**Results for crystals that contain hydrogen: band gap and volume per atom**

The table lists the band gap and volume per atom of 11 crystals that contain hydrogen, calculated with PBEsol in the unnamed code.

```json
[
  {"crystal": "ZrHfH4", "structure": "R-3m", "band gap (eV)": 0.0, "volume per atom (Å³)": 8.8},
  {"crystal": "MoH", "structure": "P4_2/mmc", "band gap (eV)": 0.0, "volume per atom (Å³)": 9.3},
  {"crystal": "NaLi3H4", "structure": "Pm-3m", "band gap (eV)": 3.3, "volume per atom (Å³)": 9.6},
  {"crystal": "KCaLuH6", "structure": "P-6m2", "band gap (eV)": 1.8, "volume per atom (Å³)": 11.4},
  {"crystal": "RbKAl2H8", "structure": "Cmmm", "band gap (eV)": 2.2, "volume per atom (Å³)": 11.8},
  {"crystal": "CdPb2H6", "structure": "I4/mmm", "band gap (eV)": 0.0, "volume per atom (Å³)": 12.1},
  {"crystal": "AlGa3Si4Pb4H4", "structure": "P3m1", "band gap (eV)": 0.0, "volume per atom (Å³)": 17.9},
  {"crystal": "KH2N", "structure": "I-4", "band gap (eV)": 1.9, "volume per atom (Å³)": 19.3},
  {"crystal": "BaCdSnH2", "structure": "P3m1", "band gap (eV)": 0.0, "volume per atom (Å³)": 19.8},
  {"crystal": "Ac2PH2Br", "structure": "P-3m1", "band gap (eV)": 1.3, "volume per atom (Å³)": 21.4},
  {"crystal": "Ac2AsH2Br", "structure": "P-3m1", "band gap (eV)": 1.2, "volume per atom (Å³)": 22.0}
]
```

In this table, the volume per atom does not follow the band gap in any clear way. Of all entries, Ac2AsH2Br has the largest volume per atom, at 22.0 Å³, and ZrHfH4 the smallest, at 8.8 Å³.